The table lists the lattice parameters a of 9 crystals of space group Pm-3n, which we calculate with r2SCAN in the unnamed plane-wave code. Unlike the other columns, the mean atomic mass results from the formula alone.

```
crystal,a (Å),mean atomic mass (u)
AlMo3,4.95,78.7
AuHg3,5.61,199.7
V3As,4.71,56.9
Tl3Au,5.99,202.5
V3Al,4.78,45.0
ZnPt3O4,5.74,89.3
Mo3Sn,5.09,101.6
Zr3Au,5.51,117.7
V3Au,4.84,87.4
```

Tl3Au has the largest lattice parameter a in the table (5.99 Å), and V3As has the smallest lattice parameter a (4.71 Å). Sorting by lattice parameter a, we find that the mean atomic mass mostly rises along with it. ZnPt3O4 departs from this tendency. Its lattice parameter a is larger than that of Zr3Au (5.74 Å against 5.51 Å), but its mean atomic mass is lower (89.3 u against 117.7 u). The 3 crystals that contain vanadium have a mean lattice parameter a of 4.78 Å, and the others have one of 5.48 Å.